Below are the minimum direct gap, electron affinity and ionisation energy of 16 films that contain phosphorus. All values were calculated with PBE using CP2K. Structures used here come from an earlier relaxation with PBEsol.

```
crystal             crystal structure    film  minimum direct gap (eV)  electron affinity (eV)  ionisation energy (eV)
GaAlP2(110)                     I-42d   5.8 Å                    0.479                     5.1                   5.571
BP(110)                   zinc blende  16.0 Å                    1.492                     5.1                   5.466
In2AsP(11-20)                     R3m   6.3 Å                    0.840                     4.6                   5.094
Al3In2AsP4(100)                  Imm2   6.0 Å                    0.779                     5.0                   5.537
AgP2(001)                      P2_1/c  14.2 Å                    0.397                     5.0                   5.231
Al3Ga2As3P2(11-20)                R3m   7.9 Å                    1.504                     4.3                   5.412
Al2AsP(11-20)                    P3m1   5.9 Å                    1.391                     4.6                   5.683
AlBP2(11-20)                      R3m   7.0 Å                    1.036                     4.6                   5.396
K4HgP2(11-20)                    R-3m   8.4 Å                    0.352                     2.4                   2.767
ScInPN(11-20)                     R3m   5.6 Å                    1.131                     3.8                   4.841
GaInP2(110)                     I-42d   6.0 Å                    0.837                     4.8                   5.367
Al3As2P(11-20)                   P3m1   9.9 Å                    1.032                     4.7                   5.538
AlGaInP3(11-20)                  P3m1   5.9 Å                    0.679                     4.9                   5.467
Li3P(10-10)                  P6_3/mmc   7.3 Å                    0.485                     3.4                   3.889
BaNaP(10-10)                    P-62m  13.6 Å                    0.607                     1.8                   2.383
ZnP2(001)                    P4_32_12  18.4 Å                    1.743                     3.5                   4.941
```

As a rule, a larger electron affinity goes with a higher ionisation energy in this table, though not in every case. AgP2(001) and Al2AsP(11-20) go against this tendency. The electron affinity of AgP2(001) is larger (5.0 eV against 4.6 eV), but its ionisation energy is lower (5.231 eV against 5.683 eV).

Similarly, the electron affinity of BP(110) (5.1 eV) is larger than that of Al3As2P(11-20) (4.7 eV), and yet the ionisation energy of BP(110), 5.466 eV, is lower than the 5.538 eV of Al3As2P(11-20). A mean ionisation energy of 5.515 eV is found for the 7 crystals that contain aluminium, against 4.442 eV for the others. With 5.683 eV, Al2AsP(11-20) has the highest ionisation energy listed, while BaNaP(10-10) has the lowest at 2.383 eV.